## Results for crystals of space group Amm2: maximum zone-centre phonon frequency without LO shift and Debye temperature

For 10 crystals of space group Amm2, the maximum zone-centre phonon frequency without LO shift and Debye temperature were calculated with PET-OMAD-S using UPET, and the results are given below.

```
crystal      max. phonon at Γ, no LO shift (cm⁻¹)  elastic Debye temperature (K)
La2Hg3Pt3                                     142                            161
Ca2GaPb                                       178                            228
Zr2GaSb                                       223                            296
La2InSi                                       232                            208
Mg3ZnTeSe2S                                   315                            235
V2Si3Ge                                       383                            654
Zr2TiNbSi8                                    450                            576
TaW2CN2                                       651                            527
NbW2CN2                                       657                            564
VW2CN2                                        692                            592
```

Most crystals with a higher maximum zone-centre phonon frequency without LO shift also show a higher Debye temperature, although the pattern is not strict. Compare NbW2CN2 and V2Si3Ge: the maximum zone-centre phonon frequency without LO shift is 657 cm⁻¹ for NbW2CN2 and 383 cm⁻¹ for V2Si3Ge, yet the Debye temperature of NbW2CN2, 564 K, is lower than that of V2Si3Ge, 654 K. Down one group, with everything else unchanged, the maximum zone-centre phonon frequency without LO shift falls throughout: VW2CN2 692 cm⁻¹, NbW2CN2 657 cm⁻¹, TaW2CN2 651 cm⁻¹.